The following values of minimum optical phonon frequency, bulk modulus and maximum zone-centre phonon frequency without LO shift for 10 crystals that contain tantalum are calculated, not measured. The calculations used MACE-MPA-0 as implemented in MACE 0.3.16. The mean atomic mass is not a calculated result but follows directly from the formula.

| crystal | min. optical phonon at Γ (cm⁻¹) | mean atomic mass (u) | bulk modulus (GPa) | max. phonon at Γ, no LO shift (cm⁻¹) |
|---|---|---|---|---|
| Ta3Nb3Al4 (Amm2) | 78.0 | 92.9 | 203.64 | 438.65 |
| ZrTaSi2 (R-3m) | 133.8 | 82.1 | 127.94 | 346.59 |
| Ta3W4 (C2/m) | 131.8 | 182.6 | 306.80 | 189.59 |
| ZrTaB2 (P4/mmm) | 137.8 | 73.4 | 222.57 | 580.12 |
| Y2ScTaO7 (Cmmm) | -217.5 | 46.9 | 152.01 | 789.76 |
| Ba3TaSn2O9 (P4/mmm) | -38.2 | 65.0 | 110.31 | 579.81 |
| Ta2CoMo (Heusler) | 128.6 | 129.2 | 242.96 | 229.64 |
| Ta2NbC3 (Ima2) | 74.5 | 81.8 | 258.97 | 666.26 |
| YTiTa2O8 (C2) | 94.8 | 52.2 | 88.87 | 726.27 |
| TaAlCu (Imma) | 95.0 | 90.5 | 189.73 | 438.21 |

- Ta3W4 has the highest bulk modulus in the table, at 306.80 GPa, while YTiTa2O8 has the lowest, at 88.87 GPa.
- Where the bulk modulus is higher, the mean atomic mass is usually higher too, although the relation is not strict.
- The tendency does not hold for Ta2NbC3 and Ta3Nb3Al4. Although Ta2NbC3 has a higher bulk modulus (258.97 GPa, against 203.64 GPa for Ta3Nb3Al4), its mean atomic mass of 81.8 u is lower than the 92.9 u of Ta3Nb3Al4.

Imaginary frequencies are listed here as negative numbers, and any such entry means that this form of the structure is not stable.